**Crystals of space group Pnnm, calculated formation energy and density**

This table covers 7 crystals of space group Pnnm. Listed are formation energy and density, calculated at the PET-OMat-S+D3(BJ) level with UPET.

```
crystal  formation energy (eV/atom)  density (g/cm³)
OsSe2                       -0.2247           10.432
In4Se3                      -0.4235            6.008
FeSe2                       -0.4570            7.374
FeS2                        -0.7538            5.042
GaTeCl                      -0.8211            4.525
CaI2                        -1.9122            4.084
CaBr2                       -2.3298            3.453
```

Density generally follows formation energy: crystals whose formation energy is higher mostly have a higher density. Compare In4Se3 and FeSe2: In4Se3 has the higher formation energy (-0.4235 eV/atom, -0.4570 eV/atom), yet its density of 6.008 g/cm³ is lower than that of FeSe2, 7.374 g/cm³. Averaged over the 3 crystals that contain selenium, density is 7.938 g/cm³. Over the other crystals it is 4.276 g/cm³.